The values of volume per atom, Fermi velocity and density of states near the Fermi level below were calculated, not measured. They cover 13 crystals of space group R3m that contain carbon and were obtained with PBEsol in the unnamed plane-wave code.

| crystal | volume per atom (Å³) | mean Fermi velocity (×10⁵ m/s) | DOS within 0.2 eV of the Fermi level (states/eV per atom) |
|---|---|---|---|
| Hf2InC | 17.235 | 6.19 | 0.25 |
| HfWGeC | 14.342 | 4.33 | 0.38 |
| ZrMoSiC | 14.198 | 3.27 | 0.43 |
| HfWSiC | 13.990 | 3.90 | 0.40 |
| ZrVSiC | 13.513 | 2.92 | 0.69 |
| TiNbC | 13.345 | 3.33 | 0.73 |
| TaMoC2 | 13.122 | 3.80 | 0.61 |
| GaMo2C | 12.923 | 4.60 | 0.52 |
| VMoC2 | 11.809 | 3.48 | 0.66 |
| TaPC2 | 11.529 | 2.58 | 0.73 |
| ZrNbCN | 11.472 | 6.77 | 0.33 |
| TaNbCN | 10.832 | 7.75 | 0.30 |
| HfVCN | 10.214 | 4.07 | 0.44 |

Hf2InC has the largest volume per atom in the table, at 17.235 Å³. HfVCN has the smallest, at 10.214 Å³. The volume per atom and the Fermi velocity show no clear relation in this table. Averaged over the 3 crystals that contain nitrogen, the volume per atom is 10.839 Å³. The remaining crystals give 13.601 Å³. With a volume per atom of 11.529 Å³, TaPC2 nearly matches ZrNbCN at 11.472 Å³. The Fermi velocity is 2.58 ×10⁵ m/s for TaPC2 but 6.77 ×10⁵ m/s for ZrNbCN. Calculations of this kind do not show whether all of these crystals can be made. Some exist only on paper.